**Crystals that contain lead and their calculated Young's modulus and maximum zone-centre phonon frequency without LO shift**

For 9 crystals that contain lead, the Young's modulus and maximum zone-centre phonon frequency without LO shift given below were obtained from PET-MAD-S 1.6 calculations performed with UPET 0.3.1. The mean atomic mass is not a calculated quantity but follows directly from the chemical formula.

| crystal | structure | mean atomic mass (u) | Young's modulus (GPa) | max. phonon at Γ, no LO shift (cm⁻¹) |
|---|---|---|---|---|
| Si2Ge3PbN8 | C2 | 42.4 | 257 | 950.34 |
| Si5PbC6 | P3m1 | 35.0 | 329 | 900.37 |
| Si3Ge4Pb | Pm | 72.7 | 91 | 440.85 |
| Si2Sn3Pb3 | P3m1 | 129.2 | 52 | 424.09 |
| Zr10AlGaPb6 | P-31m | 125.1 | 145 | 327.71 |
| MgPb3Te2Se2 | R3m | 132.4 | 53 | 219.74 |
| SnPbTeS | C2/m | 121.4 | 62 | 158.19 |
| CdPb3Te2Se2 | R3m | 143.4 | 44 | 147.16 |
| Pb2SbCl | P3m1 | 142.9 | 10 | 139.99 |

The mean atomic mass tends to be lower where the Young's modulus is higher, although the trend is not strict. One departure from the trend involves Zr10AlGaPb6 and Si3Ge4Pb: Zr10AlGaPb6 has the higher Young's modulus of the two (145 GPa versus 91 GPa) but the higher mean atomic mass (125.1 u versus 72.7 u).